### Computed lattice parameter a, bulk modulus and Poisson's ratio for crystals with the bcc structure

Using SevenNet with SevenNet-0, we computed the lattice parameter a, bulk modulus and Poisson's ratio of 8 crystals with the bcc structure, and the table reports the results.

```
crystal  a (Å)  bulk modulus (GPa)  Poisson's ratio
K        5.331                2.07            0.068
Na       4.205                6.88            0.355
Li       3.428               17.67            0.369
Sb       3.784               49.76            0.429
Fe       2.846               95.73            0.257
Ta       3.320              198.06            0.473
Mo       3.167              251.86            0.469
W        3.190              300.40            0.450
```

The highest Poisson's ratio in the table belongs to Ta (0.473), and the lowest to K (0.068). As a rule, though not without exceptions, the crystals with the higher bulk moduli also show the higher Poisson's ratios. Fe runs against this trend. Its bulk modulus is higher than that of Li (95.73 GPa against 17.67 GPa), yet its Poisson's ratio is lower (0.257 against 0.369).